### Table of minimum direct gaps for crystals of three elements

The table lists the minimum direct gaps of 6 crystals of three elements, calculated with PBEsol+U in Quantum ESPRESSO. Crystal structures were taken from earlier r2SCAN relaxations. The mean atomic mass was obtained from the formula of each crystal, not calculated.

| crystal | structure | mean atomic mass (u) | minimum direct gap (eV) |
|---|---|---|---|
| MgZn2Te3 | P3m1 | 90 | 1.295 |
| BaCu2Se2 | I4/mmm | 84 | 0.556 |
| MgZnSe2 | R-3m | 62 | 0.644 |
| ZnGeO3 | R3c | 37 | 1.963 |
| MgZrO3 | P4mm | 33 | 2.722 |
| ZrSiO4 | Pmn2_1 | 31 | 2.483 |

The largest minimum direct gap in the table belongs to MgZrO3 (2.722 eV), the smallest minimum direct gap to BaCu2Se2 (0.556 eV). A larger minimum direct gap mostly goes with a lower mean atomic mass, though not in every case. The trend does not hold for MgZn2Te3 and BaCu2Se2, among others: MgZn2Te3 has the larger minimum direct gap of the two (1.295 eV against 0.556 eV) but a higher mean atomic mass (90 u against 84 u). For the 3 crystals that contain oxygen, the mean minimum direct gap comes to 2.389 eV. The other crystals average 0.832 eV.